The table below lists the gap between filled and empty levels, substitution energy and change in volume per atom of 8 point defects in crystals that contain tantalum, all calculated with HSE06 in the unnamed plane-wave code.

```
crystal  crystal structure                      defect  gap between filled and empty levels (eV)  substitution energy (eV)  change in volume (%)
ScTaO4                P2/c  Bi-doped, cell of 24 atoms                                     3.985                      8.33                   1.8
Ta2VO6            P4_2/mnm  Bi-doped, cell of 36 atoms                                     1.172                      5.77                   1.8
Ta2O5                 Cmmm  Ru-doped, cell of 28 atoms                                     2.062                      8.09                  −1.1
TaAs                I4_1md  Bi-doped, cell of 36 atoms                                     0.000                      3.14                   1.7
LiTaO3                 R3c  Au-doped, cell of 70 atoms                                     3.514                     12.80                  −0.4
TaNO                P2_1/c   P-doped, cell of 48 atoms                                     2.207                      4.72                   2.3
GdTaO4                C2/c   P-doped, cell of 24 atoms                                     1.438                      7.46                   4.8
Ta3N5                 Cmcm  Zr-doped, cell of 48 atoms                                     0.000                      1.08                   0.8
```

The change in volume per atom runs from −1.1 % for Ru-doped Ta2O5 up to 4.8 % for P-doped GdTaO4. I don't see any clear relation between substitution energy and change in volume per atom in this table. The defects are neutral, and their energies refer to atoms exchanged with the pure elements.